VASP calculations at the r2SCAN level supplied the reflectance at 589 nm and net spin moment per atom of the 6 crystals that contain vanadium collected here. The mean atomic mass column is read off the formula, not computed in the runs.

```
crystal	reflectance at 589 nm (%)	mean atomic mass (u)	net moment per atom (μB)
SrVO3 (cubic perovskite)	12.93	37.31	0.20
VIn3O6 (R3)	14.64	49.14	0.20
VCu8 (I4/mmm)	63.93	62.15	0.31
Zr3VN4 (Pm-3m)	60.33	47.58	0.33
VInO3 (R3c)	15.75	42.75	0.40
V2O3 (R-3c)	12.46	29.98	0.80
```

Where the reflectance at 589 nm is higher, the mean atomic mass is usually higher too. Zr3VN4 and VIn3O6 do not fit the pattern. The reflectance at 589 nm of Zr3VN4, 60.33 %, is higher than that of VIn3O6, 14.64 %, but its mean atomic mass is lower: 47.58 u versus 49.14 u. The highest reflectance at 589 nm in the table belongs to VCu8, at 63.93 %, and the lowest reflectance at 589 nm to V2O3, at 12.46 %.